Table of mean nearest-neighbour distance and surface energy for films with (0001) faces that contain tin

Calculations with PET-OMat-S in UPET 0.3.1 give the mean nearest-neighbour distance and surface energy of the 10 films with (0001) faces that contain tin listed below.

\begin{tabular}{lrrrr}
\hline
crystal & crystal structure & film & mean nearest-neighbour distance (Å) & surface energy (J/m²) \\
\hline
CrSn2(0001) & P6\_222 & 5.0 Å & 2.85 & 0.371 \\
Mg2PtSn(0001) & P6\_3/mmc & 12.6 Å & 2.74 & 0.844 \\
Mo3Sn(0001) & P6\_3/mmc & 7.0 Å & 2.67 & 1.567 \\
Cu2Sn3(0001) & P6\_3/mmc & 12.6 Å & 2.66 & 0.600 \\
Pt2Sn3(0001) & P6\_3/mmc & 13.0 Å & 2.74 & 0.677 \\
Mn3Sn(0001) & P6\_3/mmc & 6.4 Å & 2.59 & 1.391 \\
Ti3Sn(0001) & P6\_3/mmc & 4.8 Å & 2.76 & 1.331 \\
Mg3Sn(0001) & P6\_3/mmc & 13.0 Å & 3.12 & 0.494 \\
Fe3Sn(0001) & P6\_3/mmc & 6.4 Å & 2.54 & 1.456 \\
Cu3Sn(0001) & P6\_3/mmc & 6.5 Å & 2.64 & 0.966 \\
\hline
\end{tabular}

There is a tendency for the surface energy to be lower in crystals whose mean nearest-neighbour distance is larger. Ti3Sn(0001) and Cu2Sn3(0001) go against the tendency. With 2.76 Å against 2.66 Å, the mean nearest-neighbour distance of Ti3Sn(0001) is larger, while its surface energy, 1.331 J/m², is higher than that of Cu2Sn3(0001), 0.600 J/m². With almost equal mean nearest-neighbour distances (2.67 Å and 2.66 Å), Mo3Sn(0001) and Cu2Sn3(0001) still differ clearly in surface energy, at 1.567 J/m² and 0.600 J/m².